For 8 films with (10-10) faces, PBE calculations in Quantum ESPRESSO 7.5 yield the work function, surface energy and density of states near the Fermi level shown in the table.

| crystal | crystal structure | film | work function (eV) | surface energy (J/m²) | DOS within 0.2 eV of the Fermi level (states/eV per atom) |
|---|---|---|---|---|---|
| TaW2(10-10) | P-3m1 | 3.9 Å | 4.331 | 3.29 | 1.22 |
| Zr3VRu3Si2(10-10) | P-62m | 11.5 Å | 3.468 | 2.55 | 0.88 |
| NbMnP2(10-10) | P-3m1 | 8.6 Å | 4.945 | 1.41 | 0.67 |
| ZrTi2N3(10-10) | P-3m1 | 8.0 Å | 4.033 | 2.51 | 0.55 |
| AuPdSn2(10-10) | P-3m1 | 3.7 Å | 4.330 | 0.63 | 0.54 |
| ZnNiSn2(10-10) | P-3m1 | 11.0 Å | 4.292 | 0.73 | 0.48 |
| MgSiP2(10-10) | R-3m | 4.1 Å | 4.911 | 0.67 | 0.40 |
| Li5Bi(10-10) | R32 | 9.1 Å | 2.951 | 0.39 | 0.37 |

TaW2(10-10) tops the table in surface energy with 3.29 J/m². Li5Bi(10-10) sits at the bottom with 0.39 J/m². A higher surface energy usually goes with a higher density of states near the Fermi level in this set. One exception is ZrTi2N3(10-10) compared with NbMnP2(10-10). Its surface energy is higher (2.51 J/m² against 1.41 J/m²), while its density of states near the Fermi level is lower (0.55 states/eV per atom against 0.67 states/eV per atom).